**Maximum zone-centre phonon frequency without LO shift, elastic constant C11 and lattice parameter a of crystals of space group P-42m**

We begin with a table of 14 crystals of space group P-42m and their maximum zone-centre phonon frequency without LO shift, elastic constant C11 and lattice parameter a. The values come from calculations with SevenNet-l3i5, carried out in SevenNet.

| crystal | max. phonon at Γ, no LO shift (cm⁻¹) | C11 (GPa) | a (Å) |
|---|---|---|---|
| Si6SnPb | 429.74 | 90 | 5.8034 |
| Zr2HfGeSe8 | 201.28 | 104 | 6.5820 |
| HfNb3O8 | 628.39 | 321 | 5.0728 |
| AlGa2AsN4 | 625.12 | 200 | 4.6064 |
| YAl2GaN4 | 696.35 | 196 | 4.6431 |
| Zr2HfGeS8 | 339.98 | 139 | 6.2577 |
| Ga2InSbN4 | 586.41 | 190 | 4.8107 |
| ScAl2GaN4 | 693.87 | 217 | 4.5460 |
| ScAlGa2N4 | 689.88 | 214 | 4.6268 |
| Si6SnC | 559.52 | 130 | 5.4283 |
| Al2GaAsN4 | 629.17 | 199 | 4.5736 |
| YAlGa2N4 | 689.57 | 203 | 4.7631 |
| ZrHf2TiS8 | 365.77 | 140 | 6.2451 |
| TaCuAg2Te4 | 189.96 | 24 | 6.5445 |

Crystals with a larger lattice parameter a tend to have a lower maximum zone-centre phonon frequency without LO shift. YAl2GaN4 and Al2GaAsN4 are one example that goes against this tendency. YAl2GaN4 has the larger lattice parameter a (4.6431 Å against 4.5736 Å), but its maximum zone-centre phonon frequency without LO shift is higher: 696.35 cm⁻¹ against 629.17 cm⁻¹. The mean maximum zone-centre phonon frequency without LO shift is 302.34 cm⁻¹ for the 3 crystals that contain zirconium, and 583.45 cm⁻¹ for those that do not. Of all the crystals listed, YAl2GaN4 has the highest maximum zone-centre phonon frequency without LO shift, at 696.35 cm⁻¹. The lowest maximum zone-centre phonon frequency without LO shift belongs to TaCuAg2Te4, at 189.96 cm⁻¹. Calculations of this kind do not tell us whether all of these crystals can actually be made, and some of them exist only on paper.